# Mean nearest-neighbour distance and density of states near the Fermi level of crystals that contain palladium

The table below lists the mean nearest-neighbour distance and density of states near the Fermi level of 12 crystals that contain palladium, all calculated with LDA in SIESTA 5.4.2.

```json
[
  {"crystal": "Au3PdSb", "structure": "P2/m", "mean nearest-neighbour distance (Å)": 2.6923, "DOS within 0.2 eV of the Fermi level (states/eV per atom)": 0.408},
  {"crystal": "TaPd", "structure": "P4/nmm", "mean nearest-neighbour distance (Å)": 2.6633, "DOS within 0.2 eV of the Fermi level (states/eV per atom)": 0.568},
  {"crystal": "Pd3Ir", "structure": "C2/c", "mean nearest-neighbour distance (Å)": 2.6602, "DOS within 0.2 eV of the Fermi level (states/eV per atom)": 1.447},
  {"crystal": "PdRu", "structure": "P4/nmm", "mean nearest-neighbour distance (Å)": 2.6156, "DOS within 0.2 eV of the Fermi level (states/eV per atom)": 0.990},
  {"crystal": "MnPdTe2Se2", "structure": "P2/m", "mean nearest-neighbour distance (Å)": 2.5117, "DOS within 0.2 eV of the Fermi level (states/eV per atom)": 0.557},
  {"crystal": "Ni2Pd4Ge3", "structure": "Amm2", "mean nearest-neighbour distance (Å)": 2.4614, "DOS within 0.2 eV of the Fermi level (states/eV per atom)": 0.350},
  {"crystal": "Pd2Pt2SiGe3", "structure": "Pm", "mean nearest-neighbour distance (Å)": 2.4593, "DOS within 0.2 eV of the Fermi level (states/eV per atom)": 0.257},
  {"crystal": "CoPdTe2Se2", "structure": "P2/m", "mean nearest-neighbour distance (Å)": 2.4466, "DOS within 0.2 eV of the Fermi level (states/eV per atom)": 0.393},
  {"crystal": "Pd4SiGe", "structure": "P4/mmm", "mean nearest-neighbour distance (Å)": 2.4399, "DOS within 0.2 eV of the Fermi level (states/eV per atom)": 0.282},
  {"crystal": "CoPdSiGe", "structure": "P4mm", "mean nearest-neighbour distance (Å)": 2.3608, "DOS within 0.2 eV of the Fermi level (states/eV per atom)": 0.556},
  {"crystal": "Ni3PdGe4", "structure": "Pm", "mean nearest-neighbour distance (Å)": 2.3492, "DOS within 0.2 eV of the Fermi level (states/eV per atom)": 0.286},
  {"crystal": "Ag2PdH4", "structure": "I4/mmm", "mean nearest-neighbour distance (Å)": 1.8409, "DOS within 0.2 eV of the Fermi level (states/eV per atom)": 0.064}
]
```

As a rule, though not without exceptions, the crystals whose mean nearest-neighbour distance is larger are also those whose density of states near the Fermi level is higher. You can see an exception in Au3PdSb and PdRu: Au3PdSb has the larger mean nearest-neighbour distance of the two, 2.6923 Å compared with 2.6156 Å, and still its density of states near the Fermi level (0.408 states/eV per atom) is lower than that of PdRu (0.990 states/eV per atom).